This entry collects 9 crystals of space group Cm that contain oxygen. For each one I list the bulk modulus, transverse speed of sound and shear modulus, calculated in MACE at the MACE-MPA-0 level.

<table>
<tr><th>crystal</th><th>bulk modulus (GPa)</th><th>transverse speed of sound (km/s)</th><th>shear modulus (GPa)</th></tr>
<tr><td>Hf2Si2SO7</td><td>112</td><td>3.098</td><td>59</td></tr>
<tr><td>Mg2ZnCd5O8</td><td>99</td><td>2.179</td><td>26</td></tr>
<tr><td>Sc2TiSnO7</td><td>124</td><td>3.385</td><td>45</td></tr>
<tr><td>Sc2TiGeO7</td><td>137</td><td>3.724</td><td>51</td></tr>
<tr><td>Zn5FeO6</td><td>125</td><td>2.513</td><td>33</td></tr>
<tr><td>Sc2TiSiO7</td><td>137</td><td>4.193</td><td>58</td></tr>
<tr><td>MgZn6CdO8</td><td>117</td><td>2.560</td><td>35</td></tr>
<tr><td>GdAl2GaO6</td><td>143</td><td>3.187</td><td>53</td></tr>
<tr><td>Y2SiSnO7</td><td>98</td><td>2.885</td><td>37</td></tr>
</table>

As a rough rule, a higher transverse speed of sound comes with a higher shear modulus in these crystals. Sc2TiGeO7 and Hf2Si2SO7 do not fit the trend: transverse speed of sound 3.724 km/s against 3.098 km/s, yet shear modulus 51 GPa against 59 GPa, so the shear modulus of Sc2TiGeO7 is lower. Going down the group in the series Sc2TiSiO7 58 GPa, Sc2TiGeO7 51 GPa, Sc2TiSnO7 45 GPa, the shear modulus falls at each step. The 3 crystals that contain zinc have a mean shear modulus of 31 GPa, the others one of 50 GPa.